### Crystals of space group I-42d compared by band gap and volume per atom

The table below lists the band gap and volume per atom of 13 crystals of space group I-42d, as calculated with PBE in VASP.

```
crystal,band gap (eV),volume per atom (Å³)
AlCuO2,0.0,11.3
Mg2SiO4,4.2,11.6
ZrHf3O8,4.2,14.3
CuSiP2,0.0,18.1
SnO2,2.3,23.1
CuBiS2,0.2,24.8
ZnBi2S4,1.3,26.5
MgSnAs2,0.4,28.6
SnS2,1.9,30.8
La2CdTe4,0.5,32.6
HfS2,2.5,32.8
La4PbSb2,0.0,33.4
SnSe2,1.3,34.6
```

No consistent relation between the volume per atom and the band gap can be seen in these data. The volume per atom increases monotonically through the series SnO2 23.1 Å³, SnS2 30.8 Å³, SnSe2 34.6 Å³, in which one element descends its group.